### Calculated maximum shift of a host atom, outward shift of the neighbours and density of states near the Fermi level of point defects in crystals that contain tantalum

The maximum shift of a host atom, outward shift of the neighbours and density of states near the Fermi level given here for 10 point defects in crystals that contain tantalum are results of r2SCAN calculations run in the unnamed code.

| crystal | crystal structure | defect | max. shift of a host atom (Å) | mean outward shift of neighbours (Å) | DOS within 0.4 eV of the Fermi level (states/eV per atom) |
|---|---|---|---|---|---|
| TaAsP | C2/m | As-on-Ta antisite, cell of 36 atoms | 0.212 | 0.088 | 0.222 |
| HfTa2C3 | Immm | Hf vacancy, cell of 29 atoms | 0.119 | 0.043 | 0.224 |
| TaC | rock salt | Ta vacancy, cell of 31 atoms | 0.071 | 0.026 | 0.302 |
| TiTaCN | R3m | N-on-C antisite, cell of 28 atoms | 0.035 | 0.025 | 0.331 |
| Ba2NaTa3O9 | P-3m1 | Ba vacancy, cell of 29 atoms | 0.248 | 0.019 | 0.170 |
| Ta5NbN6 | Pm | Nb-on-Ta antisite (site 4 of 5), cell of 24 atoms | 0.018 | 0.014 | 0.104 |
| TiTaRu2 | P4/mmm | Ta vacancy, cell of 31 atoms | 0.109 | -0.008 | 0.412 |
| Ta8W | I4/mmm | Ta vacancy (14-fold site), cell of 26 atoms | 0.138 | -0.026 | 1.166 |
| TaRe | Cmmm | Ta vacancy, cell of 31 atoms | 0.093 | -0.052 | 0.528 |
| Ta7Nb9 | Pm-3m | Ta vacancy (site 2 of 3), cell of 31 atoms | 0.167 | -0.165 | 1.159 |

Crystals with a higher density of states near the Fermi level tend to have a smaller outward shift of the neighbours. The Hf vacancy in HfTa2C3 has a higher density of states near the Fermi level than the Nb-on-Ta antisite in Ta5NbN6, 0.224 states/eV per atom against 0.104 states/eV per atom. Its outward shift of the neighbours is nevertheless larger, 0.043 Å against 0.014 Å. A similar density of states near the Fermi level does not imply a similar outward shift of the neighbours: the Ta vacancy in Ta8W and the Ta vacancy in Ta7Nb9 have densities of states near the Fermi level of 1.166 states/eV per atom and 1.159 states/eV per atom but outward shifts of the neighbours of -0.026 Å and -0.165 Å.